Crystals that contain titanium and their calculated effective electron mass, band gap and effective hole mass

The following table reports calculated effective electron mass, band gap and effective hole mass for 11 crystals that contain titanium. The calculations were made with PBE, and VASP was used throughout. The column of mean atomic mass is derived from the chemical formulae rather than from the calculations.

```
crystal             electron mass (mₑ)  band gap (eV)  mean atomic mass (u)  hole mass (mₑ)
TiGeO4 (P-42_1m)                 1.454           1.46                    31             1.7
YTi2TaO8 (I-4m2)                 1.070           2.69                    41             4.0
Zr2HfTiO8 (I-42m)                2.935           3.38                    45             1.7
La2Ti2O7 (Fd-3m)                 0.931           2.81                    44             0.7
Mg4Ti2SiGeO12 (R3)               1.504           3.25                    24             1.6
Lu4Ti3O12 (R-3)                  1.483           2.65                    54             0.9
BaCaTi2O6 (Amm2)                 0.801           2.26                    37             1.3
TiSiSe4 (P2)                     0.844           0.53                    65             0.8
ZrTiO4 (I-4m2)                   0.790           2.19                    34             2.9
TiGe3O8 (Cmmm)                   0.211           0.38                    33             1.3
TiZnNiO4 (Imma)                  1.005           0.55                    34             1.4
```

The effective electron mass generally increases with the band gap. Where the band gap is larger, the effective electron mass is for the most part larger too. The tendency does not hold for La2Ti2O7 and TiGeO4. With a band gap of 2.81 eV, La2Ti2O7 lies above TiGeO4 at 1.46 eV, yet the effective electron mass of La2Ti2O7 is smaller, with 0.931 mₑ against 1.454 mₑ.

Another departure concerns BaCaTi2O6 and TiZnNiO4. Although BaCaTi2O6 possesses the larger band gap of the two, 2.26 eV as opposed to 0.55 eV, its effective electron mass of 0.801 mₑ is smaller than that of TiZnNiO4, which is 1.005 mₑ. The effective electron mass ranges from 0.211 mₑ for TiGe3O8 to 2.935 mₑ for Zr2HfTiO8. It should be borne in mind that such calculations do not establish whether all these crystals can be made. Some of them are purely hypothetical.